Crystals that contain silver: maximum zone-centre phonon frequency without LO shift, mean nearest-neighbour distance, density and formation energy

Values of maximum zone-centre phonon frequency without LO shift, mean nearest-neighbour distance, density and formation energy are given for 12 crystals that contain silver. All were obtained from PBE calculations performed with GPAW 26.7.0.

```json
[
  {"crystal": "Na3Ag2Cl5", "structure": "C2/m", "max. phonon at Γ, no LO shift (cm⁻¹)": 194, "mean nearest-neighbour distance (Å)": 2.8154, "density (g/cm³)": 3.400, "formation energy (eV/atom)": -1.2887},
  {"crystal": "NaAgCl2", "structure": "P4/mmm", "max. phonon at Γ, no LO shift (cm⁻¹)": 186, "mean nearest-neighbour distance (Å)": 2.8116, "density (g/cm³)": 3.740, "formation energy (eV/atom)": -1.1554},
  {"crystal": "YAgSe2", "structure": "P3m1", "max. phonon at Γ, no LO shift (cm⁻¹)": 201, "mean nearest-neighbour distance (Å)": 2.7100, "density (g/cm³)": 5.218, "formation energy (eV/atom)": -1.0872},
  {"crystal": "NaAgO", "structure": "half-Heusler", "max. phonon at Γ, no LO shift (cm⁻¹)": 223, "mean nearest-neighbour distance (Å)": 2.4676, "density (g/cm³)": 5.271, "formation energy (eV/atom)": -0.4998},
  {"crystal": "Sr2InAgO4", "structure": "P4/mmm", "max. phonon at Γ, no LO shift (cm⁻¹)": 715, "mean nearest-neighbour distance (Å)": 2.2115, "density (g/cm³)": 5.286, "formation energy (eV/atom)": -1.7675},
  {"crystal": "LiAg", "structure": "CsCl type", "max. phonon at Γ, no LO shift (cm⁻¹)": 312, "mean nearest-neighbour distance (Å)": 2.7552, "density (g/cm³)": 5.921, "formation energy (eV/atom)": -0.2232},
  {"crystal": "LaAgTeO", "structure": "P3m1", "max. phonon at Γ, no LO shift (cm⁻¹)": 316, "mean nearest-neighbour distance (Å)": 2.4781, "density (g/cm³)": 6.159, "formation energy (eV/atom)": -1.5041},
  {"crystal": "AgI", "structure": "rock salt", "max. phonon at Γ, no LO shift (cm⁻¹)": 51, "mean nearest-neighbour distance (Å)": 3.0828, "density (g/cm³)": 6.653, "formation energy (eV/atom)": -0.2776},
  {"crystal": "AgSbTeSe", "structure": "P3m1", "max. phonon at Γ, no LO shift (cm⁻¹)": 146, "mean nearest-neighbour distance (Å)": 2.9510, "density (g/cm³)": 6.757, "formation energy (eV/atom)": -0.1061},
  {"crystal": "Sr2AgAuBi2", "structure": "P-6m2", "max. phonon at Γ, no LO shift (cm⁻¹)": 125, "mean nearest-neighbour distance (Å)": 3.0906, "density (g/cm³)": 8.048, "formation energy (eV/atom)": -0.6869},
  {"crystal": "Ag3Ru", "structure": "Cu3Au type", "max. phonon at Γ, no LO shift (cm⁻¹)": 179, "mean nearest-neighbour distance (Å)": 2.8743, "density (g/cm³)": 10.499, "formation energy (eV/atom)": 0.5592},
  {"crystal": "AgAuHg2", "structure": "Heusler", "max. phonon at Γ, no LO shift (cm⁻¹)": 93, "mean nearest-neighbour distance (Å)": 2.9760, "density (g/cm³)": 14.446, "formation energy (eV/atom)": 0.0578}
]
```

Crystals with a higher formation energy generally have a higher density as well. Contrary to this tendency, the density of NaAgCl2 (3.740 g/cm³) is lower than that of Sr2InAgO4 (5.286 g/cm³), even though the formation energy of NaAgCl2 (−1.1554 eV/atom) is higher than that of Sr2InAgO4 (−1.7675 eV/atom). Of the crystals listed, Ag3Ru has the highest formation energy (0.5592 eV/atom) and Sr2InAgO4 the lowest (−1.7675 eV/atom).

The calculations do not indicate which of these crystals can actually be made, and certain of them have been described only in theory.